Listed here are 13 crystals of space group F-43m that contain oxygen with their volume per atom, formation energy and density, calculated with SevenNet-l3i5 in SevenNet. The mean atomic mass is not a calculated result. It follows from the formula.

\begin{tabular}{lrrrr}
\hline
crystal & volume per atom (Å³) & formation energy (eV/atom) & mean atomic mass (u) & density (g/cm³) \\
\hline
CaRuPbBiO6 & 14.79 & -1.248 & 65.33 & 7.335 \\
BaLiLuTeO6 & 12.64 & -2.043 & 54.28 & 7.129 \\
CaTiPbBiO6 & 14.28 & -1.889 & 60.01 & 6.978 \\
SrZrTiPbO6 & 13.54 & -2.754 & 52.99 & 6.497 \\
Al4CdCuO8 & 10.28 & -2.336 & 29.42 & 4.750 \\
KCaZrNbO6 & 13.91 & -2.776 & 35.93 & 4.290 \\
BaSeO4 & 18.88 & -1.505 & 46.72 & 4.109 \\
MgZnAl4O8 & 9.76 & -2.809 & 23.26 & 3.959 \\
SrSeO4 & 17.83 & -1.359 & 38.43 & 3.579 \\
CaSeO4 & 17.15 & -1.176 & 30.51 & 2.954 \\
GeSnO4 & 25.23 & -1.356 & 42.56 & 2.801 \\
ZnSO4 & 20.13 & -1.350 & 26.91 & 2.220 \\
TiGeO4 & 23.17 & -2.320 & 30.75 & 2.204 \\
\hline
\end{tabular}

Crystals with a larger volume per atom mostly have a lower density. For CaRuPbBiO6 and MgZnAl4O8 the order is not as expected. CaRuPbBiO6 has a larger volume per atom (14.79 Å³ against 9.76 Å³) and a higher density (7.335 g/cm³ against 3.959 g/cm³).

CaRuPbBiO6 is denser than MgZnAl4O8 despite its larger volume per atom, because its atoms are heavier on average, at 65.33 u against 23.26 u. Of all entries, GeSnO4 has the largest volume per atom (25.23 Å³). MgZnAl4O8 has the smallest (9.76 Å³).